# Table of density, lattice parameter c, band gap and volume per atom for crystals of space group Pmc2_1 that contain tellurium

This table holds 6 crystals of space group Pmc2_1 that contain tellurium. Each row gives the density, lattice parameter c, band gap and volume per atom, calculated with rev-vdW-DF2 in CP2K.

```
crystal  density (g/cm³)  c (Å)  band gap (eV)  volume per atom (Å³)
LiTeH                3.3   9.01          1.888                22.830
Ge2TeSe              5.5  11.56          0.499                26.680
Sn2TeSe              5.8  12.20          0.507                31.508
GeSnTe2              5.9  12.18          0.227                31.581
Pb2TeSe              7.7  13.03          0.467                33.696
WMoTe3S              7.7  14.19          0.668                24.808
```

LiTeH shows the smallest lattice parameter c, 9.01 Å. WMoTe3S shows the largest, 14.19 Å. Crystals with a larger lattice parameter c mostly have a higher density as well. An exception is Sn2TeSe against GeSnTe2: Sn2TeSe has the larger lattice parameter c of the two (12.20 Å against 12.18 Å), yet its density of 5.8 g/cm³ is lower than that of GeSnTe2 (5.9 g/cm³). Go down the group in the series Ge2TeSe 11.56 Å, Sn2TeSe 12.20 Å, Pb2TeSe 13.03 Å. The lattice parameter c goes up step by step.